We calculated the shear modulus, maximum zone-centre phonon frequency without LO shift and elastic constant C12 of 19 crystals of space group R3m. The method was PET-OMat-S, and the runs were done in UPET.

| crystal | shear modulus (GPa) | max. phonon at Γ, no LO shift (cm⁻¹) | C12 (GPa) |
|---|---|---|---|
| K4ZnSeC | 8.6 | 657.4 | 11.2 |
| ZnCdTe2 | 16.2 | 164.0 | 25.9 |
| Al5Bi2Sb3 | 25.8 | 309.4 | 27.1 |
| Al2B3Sb5 | 36.4 | 568.5 | 29.3 |
| SiGe2Pb | 23.1 | 347.4 | 30.5 |
| Zn5Te3Se2 | 22.4 | 218.3 | 30.8 |
| Li4In2CoCu | 23.8 | 390.5 | 34.0 |
| Cd5TeSe2S2 | 15.3 | 267.7 | 36.1 |
| GaAlAs2 | 39.6 | 347.1 | 37.5 |
| Al5NiRu | 38.1 | 358.4 | 72.9 |
| VCrCd2Pt2 | 12.3 | 190.6 | 85.2 |
| Li3Hf2Ir3B | 65.7 | 649.5 | 100.0 |
| Co2NiIrSi8 | 48.0 | 372.1 | 105.2 |
| AlCu3Pt | 57.2 | 323.3 | 115.4 |
| Ni2Cu4Pt | 70.4 | 278.5 | 121.4 |
| V2CoIrSi8 | 62.0 | 391.6 | 122.8 |
| ScAlIn2N4 | 104.3 | 628.6 | 130.2 |
| NiCuRu2 | 99.8 | 260.2 | 146.2 |
| V2NiMoSi2 | 34.1 | 392.9 | 158.4 |

The elastic constant C12 and the shear modulus tend to move together. A higher elastic constant C12 usually comes with a higher shear modulus. There can be exceptions. Not every pair follows this. For VCrCd2Pt2, the elastic constant C12 is 85.2 GPa, above the 29.3 GPa of Al2B3Sb5. But the shear modulus of VCrCd2Pt2 is 12.3 GPa, which is lower than the 36.4 GPa of Al2B3Sb5. Likewise for V2NiMoSi2 compared with Li3Hf2Ir3B. The higher elastic constant C12 belongs to V2NiMoSi2, with 158.4 GPa against 100.0 GPa. Its shear modulus should then follow the tendency. Instead it is lower, with 34.1 GPa against 65.7 GPa for Li3Hf2Ir3B. V2NiMoSi2 has the highest elastic constant C12 here, 158.4 GPa. K4ZnSeC has the lowest, 11.2 GPa. 5 of the crystals contain nickel. Their average elastic constant C12 comes to 120.8 GPa. The other crystals average 58.3 GPa.